In the table that follows, each of 6 point defects in crystals that contain selenium is listed with its change in volume per atom and distance to the site's neighbours, as calculated in VASP with PBE+D3(BJ).

```
crystal	crystal structure	defect	change in volume (%)	mean distance to neighbours (Å)
Sn3Se2S4	P-3m1	Br-doped, cell of 36 atoms	0.670	2.8780
WTeSe	P3m1	8.33% Bi	-0.111	2.8757
Sn5Se3S7	P3m1	14.3% As	0.941	2.8184
Zr2Hf2Se5S3	P3m1	20% Cl	-1.843	2.6554
In2TeSe	R3m	12.5% Zn, −4.5% biaxial strain in the (0001) plane	-2.184	2.6326
W3MoTe2Se6	Pmm2	As-doped, cell of 24 atoms	-0.592	2.5638
```

Of all the crystals in the table, Br-doped Sn3Se2S4 has the largest distance to the site's neighbours, 2.8780 Å, and As-doped W3MoTe2Se6 the smallest, 2.5638 Å. Broadly speaking, the crystals with a larger change in volume per atom are also those with a larger distance to the site's neighbours, though the link is a tendency rather than a rule. One exception is Sn5Se3S7 with 14.3% As compared with Br-doped Sn3Se2S4. Its change in volume per atom of 0.941 % exceeds the 0.670 % of Br-doped Sn3Se2S4, while its distance to the site's neighbours of 2.8184 Å is smaller than the 2.8780 Å of Br-doped Sn3Se2S4.